# Computed values of change in volume per atom and distance to the site's neighbours for bromine-doped crystals

For 10 bromine-doped crystals, the change in volume per atom and distance to the site's neighbours were calculated with PBEsol, using VASP, and are given below.

```
crystal	crystal structure	defect	change in volume (%)	mean distance to neighbours (Å)
Te	P3_221	Br-doped, cell of 27 atoms	-0.363	3.1492
ZnCdSe2	P6_3mc	Br-doped, −1.5% biaxial strain in the (0001) plane, cell of 32 atoms	1.442	2.7271
ZnO	zinc blende	Br-doped, cell of 32 atoms	5.098	2.4851
Pt2NCl	P-4m2	Br-doped, cell of 32 atoms	0.938	2.5259
Mg4HgS5	R3m	Br-doped, cell of 30 atoms	2.558	2.8525
Pb2SeS	P4/mmm	Br-doped, cell of 32 atoms	1.331	3.1954
MgZnO2	P3m1	Br-doped, cell of 36 atoms	4.872	2.5197
Zn2TeSe	P2	Br-doped, cell of 24 atoms	-0.400	2.8895
ZnS	wurtzite	Br-doped, cell of 36 atoms	2.885	2.6223
HfSiSe	P4/nmm	Br-doped, −1% biaxial strain in the (001) plane, cell of 48 atoms	0.344	2.7568
```

Crystals with a larger distance to the site's neighbours mostly had a smaller change in volume per atom. Br-doped Mg4HgS5 and Br-doped Pt2NCl went against this. With a distance to the site's neighbours of 2.8525 Å, Br-doped Mg4HgS5 exceeded Br-doped Pt2NCl, at 2.5259 Å, yet the change in volume per atom of Br-doped Mg4HgS5 was 2.558 % and thus larger than the 0.938 % of Br-doped Pt2NCl.

Similar distances to the site's neighbours did not mean similar changes in volume per atom. Br-doped Pt2NCl and Br-doped MgZnO2 had distances to the site's neighbours of 2.5259 Å and 2.5197 Å but changes in volume per atom of 0.938 % and 4.872 %. Averaged over the 5 crystals that contain zinc, the distance to the site's neighbours was 2.6487 Å. For the rest it was 2.8960 Å.